### A table of formation energy, product of resistivity and mean free path, basal-plane Drude plasma energy and lattice parameter a for crystals of space group P4/mmm that contain copper

Collected here are the formation energy, product of resistivity and mean free path, basal-plane Drude plasma energy and lattice parameter a of 7 crystals of space group P4/mmm that contain copper, as obtained from PBE calculations in GPAW.

```
crystal  formation energy (eV/atom)  resistivity × mean free path (×10⁻¹⁶ Ω m²)  basal-plane Drude plasma energy (eV)   a (Å)
AlCuPt2                       -0.68                                      21.731                                  3.55  4.0014
Ti2AlCu                       -0.24                                       9.106                                  5.06  3.8973
AlCuMo2                        0.00                                       9.491                                  6.41  3.7150
AlCu                          -0.15                                       7.949                                  7.64  2.8219
CuPt                          -0.12                                       7.020                                  6.76  2.7626
CuIr                           0.28                                       4.540                                  7.88  2.6720
NiCu                           0.06                                       6.774                                  5.91  2.5105
```

Where the product of resistivity and mean free path is larger, the basal-plane Drude plasma energy is mostly lower. Compared with NiCu, AlCu has the larger product of resistivity and mean free path (7.949 ×10⁻¹⁶ Ω m² against 6.774 ×10⁻¹⁶ Ω m²). Even so, its basal-plane Drude plasma energy is higher: 7.64 eV against 5.91 eV. Of all the entries, CuIr reaches the highest basal-plane Drude plasma energy and AlCuPt2 the lowest basal-plane Drude plasma energy, at 7.88 eV and 3.55 eV respectively.